Distance to the site's neighbours, maximum gap near the Fermi level and change in volume per atom computed for point defects in crystals that contain selenium

Values of distance to the site's neighbours, maximum gap near the Fermi level and change in volume per atom for 7 point defects in crystals that contain selenium follow. They were calculated with PBEsol in the unnamed plane-wave code.

\begin{tabular}{lrrrrr}
\hline
crystal & crystal structure & defect & mean distance to neighbours (Å) & max. gap near the Fermi level (eV) & change in volume (\%) \\
\hline
CdCuAgSiSe4 & I-4 & Zn-doped, cell of 32 atoms & 2.523 & 0.23 & -1.3 \\
Ga2TeSe2 & I4\_1md & Zn-doped, cell of 40 atoms & 2.504 & 1.49 & -0.6 \\
Zn3Ga2Se6 & R3 & Sb-doped, cell of 33 atoms & 2.567 & 0.58 & 1.3 \\
GaAgSe2 & I-42d & Cl-doped, cell of 32 atoms & 2.743 & 0.21 & 1.5 \\
Al3CuP2Se2 & P-4m2 & Sn-doped, cell of 32 atoms & 2.572 & 0.52 & 2.3 \\
ZnCd3SeS3 & Ima2 & In-doped, cell of 32 atoms & 2.569 & 0.73 & 2.6 \\
Na4SeSO8 & F222 & Cl-doped, cell of 28 atoms & 2.682 & 2.76 & 7.8 \\
\hline
\end{tabular}

On the whole, the change in volume per atom is larger where the distance to the site's neighbours is larger. Cl-doped GaAgSe2 is an exception: its distance to the site's neighbours is larger than that of In-doped ZnCd3SeS3 (2.743 Å against 2.569 Å), yet its change in volume per atom is smaller (1.5 % against 2.6 %).